For 13 crystals of space group Cmmm, the minimum optical phonon frequency, longitudinal speed of sound and density were calculated with PET-MAD-S 1.6, using UPET 0.3.1, and are given in the following table.

| crystal | min. optical phonon at Γ (cm⁻¹) | longitudinal speed of sound (km/s) | density (g/cm³) |
|---|---|---|---|
| SiGeO4 | 199.63 | 9.752 | 5.340 |
| V4C3 | 162.69 | 8.660 | 5.780 |
| TiAl6Mo | 148.57 | 7.620 | 4.188 |
| TiNbAl6 | 148.52 | 7.670 | 4.010 |
| ThTiB4 | 124.11 | 7.030 | 7.967 |
| TaWMo4 | 120.56 | 4.954 | 12.844 |
| ZrHf3N4 | 107.99 | 5.740 | 12.048 |
| ZrHf2NbN4 | -97.12 | 5.914 | 10.722 |
| W2MoS9 | -118.44 | 5.812 | 3.818 |
| VInS2O2 | -148.58 | 6.284 | 4.772 |
| Ti2TaNbN4 | -215.23 | 6.976 | 8.700 |
| W2TeO9 | -248.67 | 7.353 | 5.982 |
| CuAsF4 | -299.14 | 4.536 | 4.380 |

A higher longitudinal speed of sound goes, as a rule, with a higher minimum optical phonon frequency. Of W2TeO9 and TaWMo4, it is W2TeO9 that has the higher longitudinal speed of sound (7.353 km/s, against 4.954 km/s for TaWMo4). Its minimum optical phonon frequency, however, is lower: -248.67 cm⁻¹ against 120.56 cm⁻¹. A further exception is Ti2TaNbN4, whose longitudinal speed of sound of 6.976 km/s is higher than the 5.740 km/s of ZrHf3N4, while its minimum optical phonon frequency of -215.23 cm⁻¹ is lower than that of ZrHf3N4 (107.99 cm⁻¹). Of the crystals listed, 3 contain oxygen. Their mean longitudinal speed of sound is 7.796 km/s, while that of the others is 6.491 km/s. With almost equal longitudinal speed of sound, at 7.030 km/s for ThTiB4 and 6.976 km/s for Ti2TaNbN4, the two crystals differ distinctly in minimum optical phonon frequency, at 124.11 cm⁻¹ and -215.23 cm⁻¹ respectively. With respect to the longitudinal speed of sound, the extremes are SiGeO4 at 9.752 km/s and CuAsF4 at 4.536 km/s. A negative entry in the table is to be read as an imaginary frequency. It follows that the corresponding structure does not represent a stable form.